# Data memo: density of states near the Fermi level and maximum shift of a host atom of point defects in crystals that contain copper

This table collects density of states near the Fermi level and maximum shift of a host atom for 11 point defects in crystals that contain copper, all obtained from PBE calculations in VASP 6.6.1.

| crystal | crystal structure | defect | DOS within 0.4 eV of the Fermi level (states/eV per atom) | max. shift of a host atom (Å) |
|---|---|---|---|---|
| LiCu2P2 | I4/mmm | Cu-on-Li antisite, cell of 25 atoms | 0.20 | 0.341 |
| CuBiTeO | P4/nmm | Bi vacancy, cell of 31 atoms | 0.26 | 0.206 |
| Cu | fcc | O interstitial, cell of 28 atoms | 0.28 | 0.164 |
| Al3CuAg2 | P3m1 | H interstitial, cell of 25 atoms | 0.29 | 0.045 |
| AlCu3 | P4/mmm | Cu-on-Al antisite, cell of 32 atoms | 0.32 | 0.016 |
| MgCuSn | half-Heusler | B interstitial, cell of 25 atoms | 0.32 | 0.243 |
| SrCu2Sb2 | P4/nmm | Cu vacancy (5-fold site), cell of 29 atoms | 0.33 | 0.187 |
| CaCu2O3 | Pmmn | Ca vacancy, cell of 23 atoms | 0.40 | 0.335 |
| Mn2CoCuSb2 | R3m | Mn vacancy (4-fold site), cell of 23 atoms | 0.44 | 0.104 |
| CuW | P4/mmm | H interstitial, cell of 33 atoms | 0.65 | 0.088 |
| Sc4Al2CuIr | R-3m | Sc vacancy (next to 4 Al, 3 Cu and 1 Ir), +0.5% biaxial strain in the (0001) plane, cell of 31 atoms | 0.66 | 1.004 |

The maximum shift of a host atom is largest for the Sc vacancy in Sc4Al2CuIr, at 1.004 Å, and smallest for the Cu-on-Al antisite in AlCu3, at 0.016 Å. Sorting by density of states near the Fermi level gives no clear ordering of the maximum shift of a host atom. The H interstitial in CuW and the Sc vacancy in Sc4Al2CuIr have nearly the same density of states near the Fermi level (0.65 states/eV per atom and 0.66 states/eV per atom) but clearly different maximum shifts of a host atom (0.088 Å and 1.004 Å).